**Densities of states near the Fermi level across a set of crystals of four elements**

For 15 crystals of four elements, the table gives the densities of states near the Fermi level obtained from WC calculations in FLEUR MaX-R8.1. Structures used here come from an earlier relaxation with r2SCAN. From the formula alone follows the mean atomic mass, which is therefore not a calculated quantity.

```json
[
  {"crystal": "MgAl2GeC", "structure": "P3m1", "mean atomic mass (u)": 32.6, "DOS within 0.2 eV of the Fermi level (states/eV per atom)": 0.17},
  {"crystal": "CoNiPdSi6", "structure": "Imm2", "mean atomic mass (u)": 43.6, "DOS within 0.2 eV of the Fermi level (states/eV per atom)": 0.17},
  {"crystal": "LiZnAuSn", "structure": "F-43m", "mean atomic mass (u)": 97.0, "DOS within 0.2 eV of the Fermi level (states/eV per atom)": 0.25},
  {"crystal": "LiCdAuSn", "structure": "F-43m", "mean atomic mass (u)": 108.8, "DOS within 0.2 eV of the Fermi level (states/eV per atom)": 0.26},
  {"crystal": "TiNbMoSi6", "structure": "P2", "mean atomic mass (u)": 45.0, "DOS within 0.2 eV of the Fermi level (states/eV per atom)": 0.33},
  {"crystal": "CuAgPdSn", "structure": "Pm", "mean atomic mass (u)": 99.1, "DOS within 0.2 eV of the Fermi level (states/eV per atom)": 0.37},
  {"crystal": "Ta2Nb2CN", "structure": "P3m1", "mean atomic mass (u)": 95.6, "DOS within 0.2 eV of the Fermi level (states/eV per atom)": 0.39},
  {"crystal": "TiTaNbN3", "structure": "Imm2", "mean atomic mass (u)": 60.6, "DOS within 0.2 eV of the Fermi level (states/eV per atom)": 0.40},
  {"crystal": "Ni3Pd2RuSi3", "structure": "Amm2", "mean atomic mass (u)": 63.8, "DOS within 0.2 eV of the Fermi level (states/eV per atom)": 0.47},
  {"crystal": "Ti2Cu5AgMo2", "structure": "P4mm", "mean atomic mass (u)": 71.3, "DOS within 0.2 eV of the Fermi level (states/eV per atom)": 0.54},
  {"crystal": "TaV2MoGe2", "structure": "P4mm", "mean atomic mass (u)": 87.3, "DOS within 0.2 eV of the Fermi level (states/eV per atom)": 0.76},
  {"crystal": "Ti3Co3Si2Ge", "structure": "P-6", "mean atomic mass (u)": 49.9, "DOS within 0.2 eV of the Fermi level (states/eV per atom)": 0.77},
  {"crystal": "TiNi3Ru3Mo", "structure": "P4mm", "mean atomic mass (u)": 77.9, "DOS within 0.2 eV of the Fermi level (states/eV per atom)": 0.79},
  {"crystal": "TiTaCo3Ru3", "structure": "P-4m2", "mean atomic mass (u)": 88.6, "DOS within 0.2 eV of the Fermi level (states/eV per atom)": 1.22},
  {"crystal": "Nb6AlSnC2", "structure": "Fm-3m", "mean atomic mass (u)": 72.7, "DOS within 0.2 eV of the Fermi level (states/eV per atom)": 1.49}
]
```

With a mean atomic mass of 71.3 u for Ti2Cu5AgMo2 and 72.7 u for Nb6AlSnC2, the two are almost alike in this respect, while their densities of states near the Fermi level of 0.54 states/eV per atom and 1.49 states/eV per atom differ clearly. No clear link between the mean atomic mass and the density of states near the Fermi level appears among these crystals.